The maximum shift of a host atom, density of states near the Fermi level and defect formation energy of point defects in crystals that contain niobium, calculated

Listed below are 11 point defects in crystals that contain niobium with their maximum shift of a host atom, density of states near the Fermi level and defect formation energy. All values were calculated with PBE, using Quantum ESPRESSO.

| crystal | crystal structure | defect | max. shift of a host atom (Å) | DOS within 0.4 eV of the Fermi level (states/eV per atom) | defect formation energy (eV) |
|---|---|---|---|---|---|
| BaSrNb2O6 | P4/mmm | O vacancy (site 2 of 3), cell of 29 atoms | 0.1 | 0.3 | 6.0 |
| HfTi2NbN4 | P3m1 | Hf vacancy, cell of 31 atoms | 0.1 | 0.3 | 2.1 |
| Ta3NbC4 | Cmmm | Nb vacancy, cell of 31 atoms | 0.1 | 0.3 | 4.1 |
| Nb3S4 | P6_3/m | C interstitial, cell of 29 atoms | 0.9 | 0.3 | 2.6 |
| Nb4CN3 | Cm | Nb vacancy (next to 3 C and 3 N), cell of 23 atoms | 0.2 | 0.3 | 4.0 |
| HfNbN2 | P-6m2 | Nb vacancy, cell of 35 atoms | 0.1 | 0.4 | 2.7 |
| NbAlRu2 | Heusler | Ru-on-Al antisite, cell of 32 atoms | 0.0 | 0.4 | 3.3 |
| Nb2N | P-31m | O interstitial, cell of 28 atoms | 0.1 | 0.5 | −1.3 |
| Ti2NbAl5 | Pmm2 | Nb-on-Al antisite (site 2 of 5), −3% biaxial strain in the (100) plane, cell of 32 atoms | 0.1 | 0.6 | 0.9 |
| NbPd2MoSi2 | Pmn2_1 | Si-on-Nb antisite, cell of 24 atoms | 0.2 | 0.6 | 2.4 |
| Ta7Nb | Im-3m | Ta-on-Nb antisite, cell of 32 atoms | 0.0 | 1.3 | 0.0 |

As a rule, though with exceptions, a crystal with a higher density of states near the Fermi level here has a lower defect formation energy. Not every pair follows the tendency. The Ru-on-Al antisite in NbAlRu2 has a higher density of states near the Fermi level than the Hf vacancy in HfTi2NbN4 (0.4 states/eV per atom and 0.3 states/eV per atom), but its defect formation energy is higher (3.3 eV and 2.1 eV). The lowest defect formation energy is that of the O interstitial in Nb2N, −1.3 eV. The highest is that of the O vacancy in BaSrNb2O6, 6.0 eV.

Only neutral defects are considered. Atoms added or removed are exchanged with the pure elements.